**Band gaps across crystals that contain selenium**

For 8 crystals that contain selenium, we calculated the band gaps with PBE+D4, using VASP, and collect the results here. Before these calculations, the crystal structures were relaxed with PBE. The mean atomic mass column is taken from the formulas rather than computed.

```
crystal             band gap (eV)  mean atomic mass (u)
Be4Se3S (P-43m)               2.6                  38.1
BeSe (zinc blende)            2.7                  44.0
Zn3Se2S (P3m1)                1.3                  64.4
CuSe (P6_3/mmc)               0.0                  71.3
BaSe (rock salt)              2.0                 108.2
Cd8Te6SeS (Pmm2)              0.5                 111.0
LuSe (rock salt)              0.0                 127.0
Bi2Se3 (Pnma)                 1.0                 131.0
```

Crystals with a larger band gap tend to have a lower mean atomic mass. Despite a band gap of 1.0 eV, larger than the 0.0 eV of CuSe, Bi2Se3 has a mean atomic mass of 131.0 u, which is higher than the 71.3 u of CuSe.